The table lists the longitudinal speed of sound, effective electron mass, Poisson's ratio and Debye temperature of 7 crystals that contain phosphorus, calculated with PBEsol in the unnamed plane-wave code.

```
crystal       structure  longitudinal speed of sound (km/s)  electron mass (mₑ)  Poisson's ratio  elastic Debye temperature (K)
Cd2SiGeAs3P          P1                                4.63               0.043           0.2920                         291.13
Ga2CuPSeS        C222_1                                5.25               0.076           0.2930                         348.36
MgSiAsP      I2_12_12_1                                5.99               0.340           0.3122                         372.32
Al7As6P              R3                                6.02               0.311           0.2699                         396.93
RuOs3P8            C2/m                                7.04               0.794           0.2098                         576.16
Al2Ga4P3N3         C222                                7.06               0.159           0.2650                         535.99
RuOsP4           P2_1/c                                7.31               0.730           0.2108                         597.84
```

The largest effective electron mass in the table belongs to RuOs3P8, 0.794 mₑ, the smallest to Cd2SiGeAs3P, 0.043 mₑ. Effective electron mass and Debye temperature tend to rise together, with a larger effective electron mass mostly paired with a higher Debye temperature. Exceptions exist. For MgSiAsP, the effective electron mass is 0.340 mₑ and the Debye temperature 372.32 K, for Al2Ga4P3N3 they are 0.159 mₑ and 535.99 K, so the effective electron mass of MgSiAsP is larger while its Debye temperature is lower.